### Table of Fermi velocity and density of states near the Fermi level for crystals of space group R3m that contain nitrogen

The table below lists the Fermi velocity and density of states near the Fermi level of 15 crystals of space group R3m that contain nitrogen, calculated with r2SCAN in GPAW 26.7.0. The mean atomic mass in the table is not a result of the calculations. It follows directly from the chemical formula.

| crystal | mean Fermi velocity (×10⁵ m/s) | DOS within 0.2 eV of the Fermi level (states/eV per atom) | mean atomic mass (u) |
|---|---|---|---|
| B2SbN | 4.12 | 0.2 | 39.35 |
| ZrHfCN | 8.80 | 0.2 | 73.93 |
| HfWCN | 6.66 | 0.3 | 97.09 |
| TiWCN | 6.41 | 0.3 | 64.43 |
| TiTaCN | 6.69 | 0.3 | 63.71 |
| TiNbCN | 6.37 | 0.3 | 41.70 |
| ZrMoCN | 4.93 | 0.4 | 53.30 |
| TiMoCN | 5.41 | 0.4 | 42.46 |
| NbVCN | 4.67 | 0.4 | 42.47 |
| TiVCN | 4.31 | 0.4 | 31.21 |
| VWCN | 4.66 | 0.4 | 65.20 |
| HfVCN | 4.01 | 0.4 | 63.86 |
| TiRuCN | 2.88 | 0.6 | 43.74 |
| ZnCuIN | 2.95 | 0.8 | 67.46 |
| NbVSiN | 3.08 | 0.9 | 46.48 |

The density of states near the Fermi level and the Fermi velocity tend to move in opposite directions in this table, although not every pair of crystals follows the pattern. TiMoCN and B2SbN go against this tendency. The density of states near the Fermi level is 0.4 states/eV per atom for TiMoCN and 0.2 states/eV per atom for B2SbN, so it is higher for TiMoCN, but the Fermi velocity of TiMoCN is higher: 5.41 ×10⁵ m/s compared with 4.12 ×10⁵ m/s. The series TiVCN 4.31 ×10⁵ m/s, TiNbCN 6.37 ×10⁵ m/s, TiTaCN 6.69 ×10⁵ m/s replaces one element by the next one down its group, and each replacement raises the Fermi velocity. Among the crystals in the table, 12 contain carbon. Their mean Fermi velocity is 5.48 ×10⁵ m/s, compared with 3.38 ×10⁵ m/s for all others.